# Crystals that contain germanium: mean nearest-neighbour distance and density

We calculated the mean nearest-neighbour distance and density of 8 crystals that contain germanium with PET-OMAD-S, using UPET, and collected the results in the table below. No calculation was needed for the mean atomic mass. It is fixed by each formula.

```
crystal              mean nearest-neighbour distance (Å)  density (g/cm³)  mean atomic mass (u)
Ti2Si3Ge (Aem2)                                    2.618             4.87                  42.1
PtGe (P2_13)                                       2.565            13.91                 133.9
Ge3C (P-4m2)                                       2.154             5.68                  57.5
TiNbSi2Ge2 (C2)                                    2.578             6.36                  57.0
ZrTi2VSi2Ge2 (Pmm2)                                2.562             5.97                  54.9
Ni3PdSi3Ge (Pm)                                    2.308             7.09                  54.9
HfGe2N4 (Pm)                                       1.867             6.56                  54.3
Cu2GeS3 (Imm2)                                     2.240             4.57                  49.3
```

Ti2Si3Ge has the largest mean nearest-neighbour distance in the table, at 2.618 Å. HfGe2N4 has the smallest mean nearest-neighbour distance, at 1.867 Å. Knowing the mean atomic mass of a crystal in this table says little about its mean nearest-neighbour distance. ZrTi2VSi2Ge2 and HfGe2N4 have nearly the same mean atomic mass (54.9 u and 54.3 u) but clearly different mean nearest-neighbour distance (2.562 Å and 1.867 Å). Keep in mind that some of these crystals have only been described on paper. The calculations do not tell us whether all of them can be made.